Below are distance to the site's neighbours and density of states near the Fermi level for 10 point defects in crystals that contain tantalum. All values come from PBE calculations run in Quantum ESPRESSO.

| crystal | crystal structure | defect | mean distance to neighbours (Å) | DOS within 0.4 eV of the Fermi level (states/eV per atom) |
|---|---|---|---|---|
| Ta2W2Mo | I4mm | 10% Nb, +3% biaxial strain in the (001) plane | 3.0207 | 0.590 |
| Ta3Al5 | Pmmm | 16.7% Zr, +1.2% biaxial strain in the (010) plane | 2.9014 | 0.470 |
| Ta | bcc | 12.5% Mo | 2.8555 | 1.215 |
| TaNb2CN2 | P3m1 | 25% Bi | 2.8313 | 0.494 |
| TaAl3 | I4/mmm | 6.67% Zn | 2.8262 | 0.213 |
| TaCo2Ag | P4/mmm | 12.5% V | 2.6542 | 0.527 |
| TaNbP2 | Pmm2 | 25% Hf | 2.6143 | 0.335 |
| ZrHfTaN3 | P3m1 | 16.7% O | 2.3384 | 0.361 |
| Ti2Ta2NbC5 | R3m | 25% Hf | 2.2809 | 0.283 |
| TaN | NiAs type | O-doped, cell of 36 atoms | 2.2601 | 0.120 |

Most crystals with a larger distance to the site's neighbours also have a higher density of states near the Fermi level, with some exceptions. The trend does not always hold. TaAl3 with 6.67% Zn has a larger distance to the site's neighbours than ZrHfTaN3 with 16.7% O (2.8262 Å against 2.3384 Å), yet its density of states near the Fermi level is lower: 0.213 states/eV per atom compared with 0.361 states/eV per atom.